The table lists the density and formation energy of 13 crystals of space group C2/m that contain indium, calculated with MACE-MPA-0 in MACE.

```
crystal      density (g/cm³)  formation energy (eV/atom)
YSc3In2P3N3            4.617                      -0.820
Sc4AlInN6              5.032                      -1.412
Sc3Ga2InN6             5.800                      -0.882
GaInAg2O4              6.892                      -1.256
In3Au5Se4              8.172                      -0.064
Na5In3O4               3.700                      -0.974
GaInCu2O4              6.037                      -1.349
Sr2TaInO6              6.768                      -2.845
AlIn2Cu3O6             5.824                      -1.556
YAlInN3                6.109                      -0.736
NaIn                   4.139                      -0.098
Li2GaInO4              5.280                      -1.950
GaInAu2O4              9.493                      -1.172
```

Of the crystals listed, GaInAu2O4 has the highest density, 9.493 g/cm³, and Na5In3O4 has the lowest, 3.700 g/cm³. Here the formation energy and the density do not vary together in any recognizable way. In the series GaInCu2O4 6.037 g/cm³, GaInAg2O4 6.892 g/cm³, GaInAu2O4 9.493 g/cm³, one element is replaced at each step by the next element down its group, and the density increases every time.